Crystals that contain lithium, formation energy, density and volume per atom

I calculated the formation energy, density and volume per atom of 9 crystals that contain lithium with PBE, using CP2K, and collected the results in the table below.

| crystal | structure | formation energy (eV/atom) | density (g/cm³) | volume per atom (Å³) |
|---|---|---|---|---|
| CsLiTa2O6 | R3m | −2.5371 | 7.2 | 13.73 |
| Li2PtSb | F-43m | −0.6168 | 8.4 | 16.30 |
| Na7LiO4 | P-43m | −1.2086 | 2.3 | 14.18 |
| Li3BiTe4 | I-42m | −0.5342 | 4.6 | 33.05 |
| Li3Al2Sb2 | C2/m | −0.0957 | 3.5 | 21.76 |
| Li4Hf2TaV | Pmm2 | 0.4126 | 6.9 | 18.55 |
| LiTaO3 | P4/mbm | −2.7247 | 6.9 | 11.41 |
| Li6MoSiO8 | Pm | −2.2822 | 2.8 | 11.02 |
| Cs2LiScCl6 | R-3m | −2.1560 | 3.0 | 29.35 |

Of all the crystals here, Li4Hf2TaV has the highest formation energy (0.4126 eV/atom) and LiTaO3 the lowest formation energy (−2.7247 eV/atom). Most crystals with a larger volume per atom also come out with a higher formation energy. Li3BiTe4 has a larger volume per atom than Li4Hf2TaV (33.05 Å³ against 18.55 Å³), yet its formation energy is lower (−0.5342 eV/atom against 0.4126 eV/atom). Cs2LiScCl6 is a further exception when compared with Li2PtSb. Its volume per atom of 29.35 Å³ is larger than the 16.30 Å³ of Li2PtSb, and still its formation energy of −2.1560 eV/atom is lower than the −0.6168 eV/atom of Li2PtSb. I split the table into the 4 crystals that contain oxygen and the others. The mean formation energy is −2.1881 eV/atom for the first group and −0.5980 eV/atom for the second. I should point out that these calculations say nothing about whether every crystal listed can actually be made. Some are known only on paper.